**How crystals that contain boron compare in minimum direct gaps**

The minimum direct gaps shown for these 17 crystals that contain boron are calculated values, obtained with MS2 in GPAW. These calculations start from structures that had already been relaxed with PBEsol. The mean atomic mass is not a calculated result. It follows directly from the chemical formula.

| crystal | structure | minimum direct gap (eV) | mean atomic mass (u) |
|---|---|---|---|
| GaB3SbAs3 | Pmm2 | 0.6 | 56 |
| B3AsP2 | P3m1 | 3.1 | 28 |
| BAs | zinc blende | 3.9 | 43 |
| AlGaB2N4 | P3m1 | 4.0 | 22 |
| Ga2BAs3 | P3m1 | 0.5 | 63 |
| BP | zinc blende | 4.2 | 21 |
| BN | zinc blende | 9.8 | 12 |
| B3SbAs2 | P3m1 | 2.0 | 51 |
| AlBSbAs | R3m | 1.6 | 59 |
| GaB2P3 | Imm2 | 1.1 | 31 |
| Al2B2PN3 | Pm | 2.0 | 19 |
| AlB3N4 | P-43m | 4.0 | 14 |
| In2BP3 | P3m1 | 0.2 | 56 |
| Ga3InB2P6 | P-4m2 | 0.8 | 44 |
| RbBSe3 | P2_1/c | 2.2 | 67 |
| GaCu2BS4 | I-4 | 2.1 | 42 |
| GaB2P3 | I-4m2 | 1.0 | 31 |

No other crystal in the table reaches the minimum direct gap of BN, 9.8 eV, and none falls below that of In2BP3, 0.2 eV. In most rows, minimum direct gap and mean atomic mass pull in opposite directions: a larger minimum direct gap usually comes with a lower mean atomic mass. One pair that goes against it is RbBSe3 and Ga3InB2P6. Although RbBSe3 has the larger minimum direct gap, 2.2 eV compared with 0.8 eV, its mean atomic mass of 67 u is higher than the 44 u of Ga3InB2P6.